This memo covers 11 crystals that contain gallium. For each one the table gives the band gap and formation energy, calculated with PBEsol in Quantum ESPRESSO. Measured band gaps are usually larger than those calculated with PBEsol.

```
crystal	band gap (eV)	formation energy (eV/atom)
Ga3As2N5 (I-4m2)	0.00	0.155
GaInBiSb (R3m)	0.00	0.014
Al2GaInSb4 (I-42m)	0.55	-0.107
AlGaTe3 (Imma)	0.00	-0.143
Ga2In3As4P (R3m)	0.00	-0.224
Ga7P3N4 (R3m)	0.00	-0.278
ZnGa2SnN4 (Pm)	0.25	-0.297
AlGa7As5P3 (Cm)	0.90	-0.356
AlGa4P4N (R3m)	0.16	-0.390
GaO (I4/mmm)	1.53	-1.578
La4GaAgO8 (C2/m)	1.47	-2.703
```

Crystals that contain nitrogen (4 of them) average 0.10 eV in band gap, while the remaining ones average 0.64 eV. In general, a higher formation energy goes with a smaller band gap in this set, with some exceptions. One exception is Al2GaInSb4: its formation energy is higher than that of Ga7P3N4 (-0.107 eV/atom against -0.278 eV/atom), yet its band gap is larger (0.55 eV against 0.00 eV).